Numerical results for crystals of three elements: minimum direct gaps

Listed below are 7 crystals of three elements with their minimum direct gaps, calculated in VASP 6.6.1 at the r2SCAN level. Before these calculations, all structures had been relaxed with PBEsol. The column of mean atomic mass is derived from the formula alone.

```
crystal   structure  mean atomic mass (u)  minimum direct gap (eV)
Zn2TeS        P-4m2                 72.60                     1.46
Pb2SeS         R-3m                131.36                     0.55
Na2Li3F5     I4/mmm                 16.18                     7.91
Ba2PtH6        Cmce                 52.87                     1.92
LiNbCl6         R-3                 39.07                     2.52
GeSnN2         Ima2                 54.84                     1.65
ZnCr2O4    I4_1/amd                 33.34                     2.29
```

Across the table, the minimum direct gap mostly decreases as the mean atomic mass increases. Compared with ZnCr2O4, LiNbCl6 has a higher mean atomic mass (39.07 u against 33.34 u) but a minimum direct gap that is larger (2.52 eV against 2.29 eV). This pair runs against the tendency. Of all entries, Na2Li3F5 has the largest minimum direct gap (7.91 eV) and Pb2SeS the smallest minimum direct gap (0.55 eV).